## Density and band gap of crystals that contain arsenic

The table below lists the density and band gap of 10 crystals that contain arsenic, calculated with r2SCAN+D3(BJ) in GPAW. The mean atomic mass needs no calculation of this kind, since it follows from the formula of each crystal.

| crystal | density (g/cm³) | mean atomic mass (u) | band gap (eV) |
|---|---|---|---|
| B4AsN3 (P-6m2) | 2.922 | 20 | 0.22 |
| Ca3AsP (Pmm2) | 2.361 | 45 | 1.50 |
| Al4SbAs2P (Cm) | 3.627 | 51 | 1.20 |
| AsS (P-3m1) | 4.279 | 53 | 0.18 |
| As2TeS2 (I4_1md) | 4.128 | 68 | 1.57 |
| GeAs (C2/m) | 5.226 | 74 | 0.63 |
| AlInSbAs (R3m) | 4.957 | 85 | 0.51 |
| In3As2P (I-4m2) | 5.376 | 88 | 0.46 |
| GaInBiAs (Pmm2) | 6.580 | 117 | 0.00 |
| In2BiAs (P-4m2) | 6.547 | 128 | 0.00 |

On the whole, the mean atomic mass tends to be higher where the density is higher. This does not hold for B4AsN3 and Ca3AsP. Although B4AsN3 has a higher density, 2.922 g/cm³ against 2.361 g/cm³, its mean atomic mass of 20 u is lower than the 45 u of Ca3AsP. It might seem that Ca3AsP, with the heavier atoms, should be denser than B4AsN3. It is less dense, though, because its atoms take up more room, at 31.81 Å³ per atom compared with 11.38 Å³.